## Computed band gap and effective hole mass of crystals of space group I-42m that contain phosphorus

Here you find 10 crystals of space group I-42m that contain phosphorus. For each of them, the band gap and effective hole mass were calculated with r2SCAN in VASP 6.6.1, and the table shows the results.

```
crystal	band gap (eV)	hole mass (mₑ)
Ga3InP4	1.779	0.220
Al4AsP3	1.745	0.341
Ga4AsP3	1.701	0.203
B4AsP3	1.393	0.260
B4SbP3	1.167	0.264
Ga4SbAsP2	0.973	0.155
In2CdSnP4	0.903	0.170
In4AsP3	0.790	0.134
Cu2AgPSe4	0.543	0.209
In4As3P	0.311	0.060
```

Crystals with a larger effective hole mass tend to have a larger band gap as well. Not every pair fits. Take Cu2AgPSe4 (effective hole mass 0.209 mₑ, band gap 0.543 eV) and Ga4SbAsP2 (effective hole mass 0.155 mₑ, band gap 0.973 eV): Cu2AgPSe4 has the larger effective hole mass, yet its band gap is smaller. Of all crystals in the table, Ga3InP4 has the largest band gap (1.779 eV), and In4As3P has the smallest band gap (0.311 eV). The series B4AsP3 1.393 eV, Al4AsP3 1.745 eV, Ga4AsP3 1.701 eV, In4AsP3 0.790 eV replaces one element by the next one down its group, yet the band gap goes up at some steps and down at others. Averaged over the 3 crystals that contain gallium, the band gap comes to 1.484 eV. The other crystals average 0.979 eV.